### Crystals that contain zirconium compared by density, formation energy and shear modulus

Each row of the table belongs to one of 9 crystals that contain zirconium and shows its density, formation energy and shear modulus, as UPET 0.3.1 calculates them with PET-MAD-S 1.6.

```
crystal           density (g/cm³)  formation energy (eV/atom)  shear modulus (GPa)
Zr2TaAu (Ama2)              11.81                      −0.235                   60
ZrHf5Al2N2 (Cm)             10.56                      −1.052                   92
ZrTaNbN3 (C2/m)             10.00                      −1.373                   90
ZrTaNb2N4 (R3m)              9.56                      −1.317                   99
Zr2NbV2Re (C2/m)             8.77                      −0.192                   57
Zr3HfCN3 (Amm2)              8.57                      −1.792                  150
ZrTaW2Si8 (C222)             8.41                      −0.303                  127
ZrTi2WC4 (I-4m2)             7.99                      −0.764                  167
Zr2Ti2CN3 (R-3m)             6.24                      −1.726                  163
```

Of all entries, Zr2TaAu has the highest density, at 11.81 g/cm³, and Zr2Ti2CN3 the lowest density, at 6.24 g/cm³. When we move to crystals whose density is higher, the shear modulus mostly becomes lower. ZrHf5Al2N2 runs against this tendency: its density is higher than that of Zr2NbV2Re (10.56 g/cm³ against 8.77 g/cm³), yet its shear modulus is higher (92 GPa against 57 GPa). Splitting the table, we find a mean density of 7.60 g/cm³ for the 3 crystals that contain carbon and of 9.85 g/cm³ for all others.